### Calculated change in volume per atom, gap between filled and empty levels and maximum atomic spin moment for point defects in crystals that contain silicon

Below are the change in volume per atom, gap between filled and empty levels and maximum atomic spin moment of 8 point defects in crystals that contain silicon, all calculated with PBEsol in the unnamed plane-wave code.

<table>
<tr><th>crystal</th><th>crystal structure</th><th>defect</th><th>change in volume (%)</th><th>gap between filled and empty levels (eV)</th><th>max. spin moment of an atom (μB)</th></tr>
<tr><td>SiN2</td><td>Pa-3</td><td>Nb-doped, cell of 48 atoms</td><td>2.92</td><td>0.243</td><td>0.491</td></tr>
<tr><td>ZrSiO4</td><td>C2</td><td>25% Ga</td><td>5.58</td><td>0.740</td><td>0.372</td></tr>
<tr><td>MgZnSi2N4</td><td>Pc</td><td>C-doped, cell of 32 atoms</td><td>1.08</td><td>0.531</td><td>0.328</td></tr>
<tr><td>Mg2SiO4</td><td>spinel</td><td>Sb-doped, cell of 56 atoms</td><td>3.52</td><td>0.593</td><td>0.181</td></tr>
<tr><td>SiGeO4</td><td>C2</td><td>12.5% Al</td><td>1.84</td><td>0.000</td><td>0.175</td></tr>
<tr><td>Si2CO6</td><td>C2</td><td>25% B</td><td>1.87</td><td>0.000</td><td>0.146</td></tr>
<tr><td>SiO2</td><td>P6_322</td><td>Al-doped, cell of 36 atoms</td><td>2.55</td><td>0.000</td><td>0.127</td></tr>
<tr><td>BaSi2</td><td>Pnma</td><td>Na-doped, cell of 24 atoms</td><td>0.73</td><td>0.000</td><td>0.088</td></tr>
</table>

Broadly speaking, a crystal with a larger maximum atomic spin moment also has a larger gap between filled and empty levels, but the pattern is not strict. Against this, Nb-doped SiN2 has a larger maximum atomic spin moment than Sb-doped Mg2SiO4 (0.491 μB against 0.181 μB), while its gap between filled and empty levels is smaller: 0.243 eV against 0.593 eV. Of all the crystals here, Nb-doped SiN2 has the largest maximum atomic spin moment (0.491 μB) and Na-doped BaSi2 the smallest (0.088 μB).